### Crystals that contain manganese: calculated density and volume per atom

This table gives density and volume per atom for 12 crystals that contain manganese. The values are not measured. They were calculated with r2SCAN, using VASP. The column with the mean atomic mass was not calculated. It is obtained from the formula of each crystal.

```
crystal	structure	density (g/cm³)	volume per atom (Å³)	mean atomic mass (u)
GdMn	CsCl type	7.32	24.06	106.09
MnO	zinc blende	4.33	13.60	35.47
MnO	R-3m	6.22	9.47	35.47
MnS	rock salt	4.06	17.78	43.50
MnS	R-3m	4.19	17.25	43.50
MnBr3	ReO3 type	3.71	32.98	73.66
MnAs	NiAs type	6.20	17.38	64.93
MnSe	rock salt	5.43	20.48	66.95
MnPt2	Pn-3m	11.19	22.02	148.37
MnZn	WC type	6.87	14.54	60.16
TiMnF3	cubic perovskite	3.71	14.31	31.96
MnS	I-4m2	3.39	21.29	43.50
```

As a rule of thumb for this table, the higher the mean atomic mass, the larger the volume per atom. Not every pair of crystals follows it. MnAs and MnS (I-4m2) do not follow this tendency. MnAs has the higher mean atomic mass (64.93 u against 43.50 u), but its volume per atom is smaller (17.38 Å³ against 21.29 Å³). Among these crystals, the volume per atom ranges from 9.47 Å³ for MnO (R-3m) to 32.98 Å³ for MnBr3.